### The minimum direct gaps of crystals of two elements

The values in the table were not taken from experiment but calculated with AM05 in VASP 6.6.1: they gave the minimum direct gaps of 8 crystals of two elements. The calculations started from structures that had been relaxed with PBEsol. We obtained the mean atomic mass from the formula of each crystal, not from the calculations.

```
crystal    structure  mean atomic mass (u)  minimum direct gap (eV)
Ta2O5         I4/mmm                  63.1                     1.62
Si4C              C2                  24.9                     0.41
AlAs     zinc blende                  51.0                     1.94
GaN         wurtzite                  41.9                     1.99
Nb2O5           Pmmn                  38.0                     2.87
SiO2          P3_221                  20.0                     6.20
SiGe3            R3m                  61.5                     0.35
GaAs        wurtzite                  72.3                     0.38
```

Reading down the column, we found the largest minimum direct gap for SiO2 (6.20 eV) and the smallest minimum direct gap for SiGe3 (0.35 eV). Crystals with a higher mean atomic mass mostly had a smaller minimum direct gap, though the tendency was not strict. One exception was AlAs. Its mean atomic mass of 51.0 u was higher than the 24.9 u of Si4C, but its minimum direct gap of 1.94 eV was larger than the 0.41 eV of Si4C. The 3 crystals that contain oxygen had a mean minimum direct gap of 3.56 eV, against 1.01 eV for the rest.